The volume per atom, density and minimum direct gap of crystals of space group R-3m

Calculations with RPBE in SIESTA 5.4.2 provide the volume per atom, density and minimum direct gap of 14 crystals of space group R-3m, which are set out in the table below. Volumes calculated with RPBE tend to be slightly larger than measured ones, which makes the resulting densities slightly too low.

```
crystal    volume per atom (Å³)  density (g/cm³)  minimum direct gap (eV)
KScO2                      14.5            3.313                     4.15
BaPbCl2F2                  28.5            4.406                     3.75
Si4Ge                      21.7            2.825                     1.13
KSbO2                      17.9            4.465                     1.40
Hf2Ti3O10                  10.3            7.100                     1.57
Zr3Hf2O10                  11.3            7.718                     3.65
KAsO2                      15.5            3.900                     1.57
ZrSn3S8                    25.5            3.825                     0.72
Pb2SeS                     29.9            7.299                     0.73
LiCoO2                      8.5            4.795                     0.92
Hf2Sn3O10                  11.7            8.286                     1.32
Mg3ZnO4                    10.1            4.138                     3.08
AlCuO2                     10.5            4.839                     2.61
KBiO2                      18.9            6.155                     1.68
```

Of all the crystals listed, Hf2Sn3O10 shows the highest density (8.286 g/cm³), while the lowest density belongs to Si4Ge (2.825 g/cm³). For the crystals considered here, knowing the volume per atom says little about the density, as no consistent relation between them can be seen. Density is obtained by dividing the mean atomic mass by the volume per atom. When the mass is given in u and the volume in Å³, the quotient multiplied by 1.6605 yields the density in g/cm³. Hf2Ti3O10 and AlCuO2 have nearly the same volume per atom, 10.3 Å³ and 10.5 Å³, yet their values of density differ clearly, at 7.100 g/cm³ and 4.839 g/cm³.